Calculated elastic constant C44, elastic constant C11 and elastic constant C13 of crystals of space group I4/mcm

For each of 10 crystals of space group I4/mcm, the table gives elastic constant C44, elastic constant C11 and elastic constant C13. The values come from calculations with PBEsol, carried out in the unnamed code.

| crystal | C44 (GPa) | C11 (GPa) | C13 (GPa) |
|---|---|---|---|
| Nb2Ni | 67.6 | 297 | 146 |
| Ta2Pt | 114.0 | 386 | 138 |
| Ba3AlO5 | 49.7 | 118 | 61 |
| RbInS2 | 10.3 | 45 | 8 |
| Ba3SnO5 | 44.5 | 106 | 55 |
| NaGaTe2 | 11.3 | 32 | 11 |
| CoGe2 | 53.1 | 311 | 84 |
| In2Co | 44.1 | 136 | 11 |
| Ti5AlSb2 | 53.1 | 246 | 62 |
| CoPb2 | 24.6 | 160 | 58 |

Where the elastic constant C13 is higher, the elastic constant C11 is mostly higher as well. An exception is Ba3SnO5: its elastic constant C13 is higher than that of In2Co (55 GPa against 11 GPa), but its elastic constant C11 is lower (106 GPa against 136 GPa).